## Calculated band gap and energy above the bulk of single layers

For 10 single layers, the band gap and energy above the bulk given here were calculated with r2SCAN+D3(BJ), using GPAW.

| crystal | band gap (eV) | energy above the bulk (J/m²) |
|---|---|---|
| Ga2GePbTe2 | 0.163 | 0.25 |
| CrSiTe3 | 0.795 | 0.32 |
| HfPtS4 | 1.107 | 0.34 |
| Bi2S2O | 1.113 | 0.61 |
| In4TeSe2S | 1.752 | 0.24 |
| W2Mo2Se3S5 | 1.759 | 0.44 |
| Cu2WS4 | 1.761 | 0.35 |
| Ga4In2Se3S3 | 2.329 | 0.26 |
| GaInS3 | 2.659 | 0.28 |
| GaTeCl | 2.745 | 0.24 |

Within this table, the energy above the bulk and the band gap show no clear relation to each other. Averaged over the 4 crystals that contain gallium, the energy above the bulk is 0.26 J/m². For the others it is 0.38 J/m².